For 10 crystals with the zinc-blende structure, the bulk modulus, lattice parameter a and shear modulus were calculated with PET-OMAD-S using UPET. The results are tabulated below.

| crystal | bulk modulus (GPa) | a (Å) | shear modulus (GPa) |
|---|---|---|---|
| ScN | 142.04 | 4.839 | 49.0 |
| PtSi | 132.28 | 5.368 | 7.2 |
| InN | 130.51 | 4.991 | 51.7 |
| RhTe | 103.10 | 5.861 | 6.7 |
| GaAs | 63.67 | 5.664 | 37.5 |
| InP | 63.42 | 5.880 | 31.6 |
| CuBr | 54.31 | 5.587 | 10.2 |
| InAs | 54.21 | 6.092 | 26.3 |
| InSb | 48.62 | 6.517 | 23.4 |
| YTe | 38.86 | 6.768 | 24.2 |

Crystals with a higher bulk modulus mostly had a smaller lattice parameter a. An exception appeared between RhTe and CuBr. The bulk modulus was 103.10 GPa for RhTe and 54.31 GPa for CuBr, but the lattice parameter a was 5.861 Å and 5.587 Å, so the lattice parameter a of RhTe was larger. The series InN 4.991 Å, InP 5.880 Å, InAs 6.092 Å, InSb 6.517 Å differed in one element only, taken down a group, and the lattice parameter a grew at each step.